**Crystals of space group I4mm, computed density, net spin moment per atom and mean nearest-neighbour distance**

Calculations with PBEsol in VASP gave density, net spin moment per atom and mean nearest-neighbour distance for 13 crystals of space group I4mm. The results are listed below. The mean atomic mass is not a calculated result. It follows from the formula.

| crystal | density (g/cm³) | net moment per atom (μB) | mean nearest-neighbour distance (Å) | mean atomic mass (u) |
|---|---|---|---|---|
| FeCoPd | 9.925 | 1.6 | 2.4543 | 73.7 |
| MnCoPd | 9.749 | 0.0 | 2.4537 | 73.4 |
| SmNiPtSi2 | 9.335 | 1.1 | 2.4845 | 92.1 |
| Fe2Co2Ni | 8.845 | 1.8 | 2.3987 | 57.6 |
| AlFe3Co2Ni2 | 8.030 | 1.5 | 2.4219 | 53.7 |
| GdMn2AlAs | 7.457 | 2.2 | 2.5301 | 73.8 |
| LaNdFeO4 | 7.087 | 0.8 | 2.1508 | 57.6 |
| EuIn2SiGe | 6.886 | 1.4 | 2.7502 | 96.5 |
| SrNdCrO4 | 6.538 | 0.9 | 2.0640 | 49.7 |
| ScMn2AlAs | 5.587 | 0.8 | 2.4923 | 51.3 |
| CaCr2AsP | 5.188 | 0.5 | 2.4553 | 50.0 |
| CaMgMnO4 | 4.071 | 0.0 | 1.9198 | 26.2 |
| CsKMnF4 | 3.995 | 0.7 | 2.2985 | 43.3 |

- A higher mean atomic mass mostly goes with a higher density.
- EuIn2SiGe does not follow this. Its mean atomic mass is higher than that of MnCoPd, 96.5 u against 73.4 u. Yet its density is lower: 6.886 g/cm³ against 9.749 g/cm³.
- Density is mean atomic mass divided by volume per atom. For EuIn2SiGe the mean atomic mass is higher than for MnCoPd. But the volume per atom is 23.3 Å³ against 12.5 Å³. The larger volume makes EuIn2SiGe the less dense crystal.
- For FeCoPd and GdMn2AlAs, the mean atomic mass is close: 73.7 u and 73.8 u. The density, however, is 9.925 g/cm³ for FeCoPd and 7.457 g/cm³ for GdMn2AlAs.

These calculations do not show whether all of these crystals can be made. Some exist only on paper.